The values in the table were obtained from PBE calculations in VASP and cover the density and formation energy of 12 crystals that contain molybdenum.

```
crystal       structure  density (g/cm³)  formation energy (eV/atom)
Al7Pt3WMo          P312            9.535                       -0.41
Zr3HfMo2N6        P-3m1            8.683                       -1.01
WMoC2             P-3m1           11.919                       -0.02
Hf2VMoN4           P4mm           10.764                       -1.13
Ca2WMoO8            I-4            4.991                       -2.62
FeMo6Se8            R-3            6.919                       -0.41
Ba2Sr2RuMoO8       Amm2            6.125                       -2.32
RuW2MoC4           Pmm2           12.309                       -0.01
MoO3          ReO3 type            4.291                       -1.89
ReW6Mo            P-4m2           17.736                        0.10
Mo6PbS8             R-3            5.984                       -0.68
WMo2N3             C2/m           11.410                       -0.35
```

The highest formation energy in the table was found for ReW6Mo (0.10 eV/atom), the lowest formation energy for Ca2WMoO8 (-2.62 eV/atom). The density and the formation energy mostly rose together: crystals with a higher density generally showed a higher formation energy.

Against this tendency, Hf2VMoN4 had a higher density than FeMo6Se8 (10.764 g/cm³ against 6.919 g/cm³) but a formation energy that was lower (-1.13 eV/atom against -0.41 eV/atom). We compared the 3 crystals that contain oxygen with the rest: their mean formation energy was -2.28 eV/atom, compared with -0.44 eV/atom for the others.